### Table of density and volume per atom for crystals with the cubic Laves structure

The following table gives calculated values for 10 crystals with the cubic Laves structure: the density and volume per atom, obtained with SevenNet-0 in SevenNet 0.13.0. The mean atomic mass is simply worked out from the formula, not obtained from the calculations.

| crystal | mean atomic mass (u) | density (g/cm³) | volume per atom (Å³) |
|---|---|---|---|
| Co2Mo | 71.3 | 9.67 | 12.2 |
| TiCo2 | 55.2 | 7.48 | 12.3 |
| HfCo2 | 98.8 | 12.07 | 13.6 |
| MgCu2 | 50.5 | 5.80 | 14.4 |
| LuCo2 | 97.6 | 11.09 | 14.6 |
| TaRu2 | 127.7 | 13.63 | 15.6 |
| Li2Mg | 12.7 | 1.07 | 19.7 |
| ErAl2 | 73.7 | 6.15 | 19.9 |
| EuAl2 | 68.6 | 5.18 | 22.0 |
| Au2Bi | 201.0 | 15.02 | 22.2 |

Comparing the mean atomic mass with the volume per atom, no clear pattern appears in these data.